### Table of outward shift of the neighbours, maximum shift of a host atom and defect formation energy, point defects in crystals that contain silicon

Calculated outward shift of the neighbours, maximum shift of a host atom and defect formation energy for 7 point defects in crystals that contain silicon follow. Method: PET-OMat-S, program: UPET 0.3.1.

```
crystal    crystal structure                                      defect  mean outward shift of neighbours (Å)  max. shift of a host atom (Å)  defect formation energy (eV)
CoNi2Si6               P-3m1         Si-on-Co antisite, cell of 36 atoms                                 0.132                           0.16                         3.853
Mg2SiO4                 Imma  Mg vacancy (site 2 of 3), cell of 27 atoms                                 0.112                           0.19                         8.417
HfSi4GeN8                I-4         Ge-on-Si antisite, cell of 28 atoms                                 0.098                           0.11                         2.394
FeCo2Si              Heusler                Si vacancy, cell of 31 atoms                                 0.012                           0.05                         2.362
SiP2                    Pa-3                Si vacancy, cell of 23 atoms                                -0.045                           0.06                         2.501
MoSi2C3                 P3m1   C vacancy (site 5 of 6), cell of 47 atoms                                -0.244                           0.28                        -0.079
Si3Sn                   C2/m                Sn vacancy, cell of 31 atoms                                -0.439                           1.10                         1.428
```

Defect formation energy is highest for the Mg vacancy in Mg2SiO4, at 8.417 eV, and lowest for the C vacancy in MoSi2C3, at -0.079 eV. Crystals with a larger outward shift of the neighbours mostly have a higher defect formation energy as well. An exception: the Si-on-Co antisite in CoNi2Si6 has a larger outward shift of the neighbours than the Mg vacancy in Mg2SiO4 (0.132 Å, 0.112 Å), while its defect formation energy of 3.853 eV is lower than the 8.417 eV of the Mg vacancy in Mg2SiO4.